For this exercise I calculated the band gap and formation energy of 7 crystals that contain selenium with r2SCAN+D3(BJ), running VASP 6.6.1, and collected the results in the table below. The mean atomic mass column is taken from the formula, not from the calculations.

```
crystal,structure,mean atomic mass (u),band gap (eV),formation energy (eV/atom)
InSbSe3,C2/m,95,0.000,-0.464
GaSe,zinc blende,74,0.000,-0.180
W4Te7Se,Pm,142,0.000,-0.149
Se2C,Pbcn,57,2.271,0.670
Sb4Te3Se2S,Cm,106,0.253,-0.223
ZrHfSe4,P2/m,98,0.671,-1.572
Bi4Sb4Te5SeS6,Pm,112,0.662,-0.324
```

The formation energy ranges from -1.572 eV/atom for ZrHfSe4 up to 0.670 eV/atom for Se2C. Among these crystals, knowing the formation energy tells me little about the mean atomic mass.